## Point defects in crystals that contain germanium: distance to the site's neighbours and change in volume per atom

We ran PBEsol in GPAW 26.7.0 on 16 point defects in crystals that contain germanium. What came out is the distance to the site's neighbours and change in volume per atom you see in the table.

```
crystal	crystal structure	defect	mean distance to neighbours (Å)	change in volume (%)
Ge	P6_3/mmc	3.12% Ga	2.4382	-0.304
Si7Ge	P-42m	Sb-doped, −2.25% biaxial strain in the (001) plane, cell of 32 atoms	2.5465	0.920
Ge4SnTe4Se	Cm	P-doped, cell of 30 atoms	2.6758	-3.066
Ti2Si3Ge	P2/c	25% Nb	2.8544	0.861
Ge2SnTe2Se	P3m1	25% B	2.7688	-5.978
Ge4Te3S	Pm	8.33% As	2.7260	-2.072
SiGe15	P3m1	6.67% Bi	2.7542	5.364
SiGe3	Pmm2	Sb-doped, −3% biaxial strain in the (100) plane, cell of 64 atoms	2.5749	0.600
SiGe	R3m	B-doped, cell of 30 atoms	2.0889	-3.074
Si5Ge2SnC4	R3	Sb-doped, cell of 24 atoms	2.4891	2.593
Co4Si3Ge	R3	In-doped, cell of 32 atoms	2.6355	1.952
Si3Ge5Sn2	C2	Sb-doped, cell of 30 atoms	2.6538	2.802
CeCu2SiGe	I4mm	25% Ni	2.3447	-1.556
Ge3N4	Fd-3m	Sc-doped, cell of 28 atoms	2.1189	2.053
Si3Ge3N8	Pm	6.25% C	1.8439	1.376
Si5Ge3	Cm	B-doped, cell of 32 atoms	2.0532	-3.019
```

Compare the change in volume per atom with the distance to the site's neighbours. There's no clear pattern in this table. Now group them. Crystals that contain tellurium: 3 of them, mean change in volume per atom -3.705 %. All the others: mean change in volume per atom 0.813 %.